Calculated values of density of states near the Fermi level and maximum atomic spin moment for 6 point defects in crystals that contain tungsten are collected in the table. The calculations used r2SCAN in the unnamed plane-wave code. The crystal structures were relaxed beforehand with another method, PBE+D3(BJ).

```
crystal    crystal structure                                     defect  DOS within 0.4 eV of the Fermi level (states/eV per atom)  max. spin moment of an atom (μB)
NbWTeSe3                P3m1                  V-doped, cell of 24 atoms                                                      0.252                             1.465
NbWS4                  P-6m2                  V-doped, cell of 24 atoms                                                      0.222                             1.160
VWS4                   P-6m2                 Nb-doped, cell of 24 atoms                                                      0.272                             0.892
VWSeS3                  P3m1               Se vacancy, cell of 23 atoms                                                      0.258                             0.857
V2W2Te3S5                 Cm  S vacancy (site 2 of 5), cell of 23 atoms                                                      0.388                             0.758
VWO4                   P-6m2                 As-doped, cell of 24 atoms                                                      0.283                             0.620
```

On the whole, the crystals with a higher density of states near the Fermi level are those with a smaller maximum atomic spin moment, with some exceptions. Compare V-doped NbWTeSe3 with V-doped NbWS4: V-doped NbWTeSe3 has the higher density of states near the Fermi level, 0.252 states/eV per atom against 0.222 states/eV per atom, and still its maximum atomic spin moment (1.465 μB) is larger than that of V-doped NbWS4 (1.160 μB). With 0.388 states/eV per atom, the S vacancy in V2W2Te3S5 has the highest density of states near the Fermi level in the table, while V-doped NbWS4 has the lowest, 0.222 states/eV per atom.